**Table of maximum zone-centre phonon frequencies without LO shift for crystals that contain iron**

The table below covers 9 crystals that contain iron. Its columns give the maximum zone-centre phonon frequencies without LO shift. None of these values was measured. They come from SevenNet-l3i5 calculations in SevenNet. The mean atomic mass is listed for comparison. It is worked out from the formula alone.

| crystal | mean atomic mass (u) | max. phonon at Γ, no LO shift (cm⁻¹) |
|---|---|---|
| Sr3ZnFe2O6 (P4/mmm) | 44.7 | 467.06 |
| Fe3NiSb4 (P2/m) | 89.2 | 233.18 |
| Fe3Pd3Pt2 (P-4m2) | 109.6 | 212.71 |
| FeCoTe2 (Imm2) | 92.5 | 227.49 |
| MnFe2PdB2 (Cmm2) | 49.1 | 550.97 |
| Fe2CoNi (Pmma) | 57.3 | 272.47 |
| Cs2NaFeF6 (Fm-3m) | 45.9 | 451.54 |
| Fe2Si (P-3m1) | 46.6 | 350.82 |
| CaFeH3 (cubic perovskite) | 19.8 | 953.39 |

In most cases a higher mean atomic mass goes with a lower maximum zone-centre phonon frequency without LO shift. The tendency does not always hold. For MnFe2PdB2 the mean atomic mass is 49.1 u, for Cs2NaFeF6 it is 45.9 u. The maximum zone-centre phonon frequency without LO shift of MnFe2PdB2 is 550.97 cm⁻¹, which is higher than the 451.54 cm⁻¹ of Cs2NaFeF6. Of all crystals here, CaFeH3 has the highest maximum zone-centre phonon frequency without LO shift: 953.39 cm⁻¹. Fe3Pd3Pt2 has the lowest maximum zone-centre phonon frequency without LO shift: 212.71 cm⁻¹.